### Change in volume per atom and distance to the site's neighbours across point defects in crystals that contain phosphorus

This table holds calculated values of the change in volume per atom and distance to the site's neighbours for 10 point defects in crystals that contain phosphorus. The calculations were done in the chgnet package at the CHGNet 0.3.0 level.

| crystal | crystal structure | defect | change in volume (%) | mean distance to neighbours (Å) |
|---|---|---|---|---|
| Mo2As3P | Cm | 11.1% Si | -0.89 | 2.71 |
| GaBP2 | P-4m2 | 10% Si | -0.32 | 2.27 |
| Al5Sb2As2P | Cm | Sn-doped, cell of 30 atoms | -0.18 | 2.67 |
| Ga5Sb4P | R3m | 20% Ge | 0.34 | 2.67 |
| GaIn3P4 | P-43m | Si-doped, cell of 32 atoms | 0.46 | 2.51 |
| AlGa5P6 | P3m1 | 5% Sn | 0.95 | 2.55 |
| TaWMo2P4 | Pmm2 | 12.5% As, −0.8% biaxial strain in the (001) plane | 1.42 | 2.52 |
| BP | wurtzite | Te-doped, cell of 36 atoms | 2.38 | 2.23 |
| In3AsP2 | P3m1 | Sb-doped, cell of 24 atoms | 2.73 | 2.83 |
| SrCo2P2 | I4/mmm | 25% Sb | 7.41 | 2.49 |

For the change in volume per atom, the two extremes are SrCo2P2 with 25% Sb, at 7.41 %, and Mo2As3P with 11.1% Si, at -0.89 %. For this set of crystals, the distance to the site's neighbours and the change in volume per atom vary without any clear link between them. Although Si-doped GaIn3P4 and SrCo2P2 with 25% Sb share nearly the same distance to the site's neighbours, 2.51 Å and 2.49 Å, they differ clearly in change in volume per atom, which is 0.46 % for Si-doped GaIn3P4 and 7.41 % for SrCo2P2 with 25% Sb.